Listed here are 11 sheets that contain zirconium with their energy above the bulk, ionisation energy and electron affinity, as calculated with r2SCAN+D3(BJ) in GPAW 26.7.0.

```
crystal,form,energy above the bulk (J/m²),ionisation energy (eV),electron affinity (eV)
ZrSnS4,single layer,0.299,6.918,6.252
ZrSn3Se8,single layer,0.312,6.360,5.805
Zr2HfSnS8,2 layers,0.332,6.848,5.588
Zr2PtSnS8,2 layers,0.319,6.779,5.399
Zr2TiSe6,single layer,0.367,5.741,5.355
Zr3Se2S4,2 layers,0.343,6.455,5.268
ZrHf3Se3S5,single layer,0.326,6.235,5.167
Zr2HfSe6,3 layers,0.359,5.933,5.157
ZrHf2Se5S,2 layers,0.346,5.959,5.050
ZrHf2Se4S2,single layer,0.326,6.093,5.000
ZrHf4Se10,single layer,0.335,5.911,4.970
```

A higher energy above the bulk mostly goes with a lower ionisation energy in this table. Compare Zr2HfSnS8 and ZrSn3Se8. Although the energy above the bulk of Zr2HfSnS8 (0.332 J/m²) is higher than that of ZrSn3Se8 (0.312 J/m²), the ionisation energy of Zr2HfSnS8 (6.848 eV) is higher than that of ZrSn3Se8 (6.360 eV). The 4 crystals that contain tin have a mean energy above the bulk of 0.316 J/m². The others average 0.343 J/m².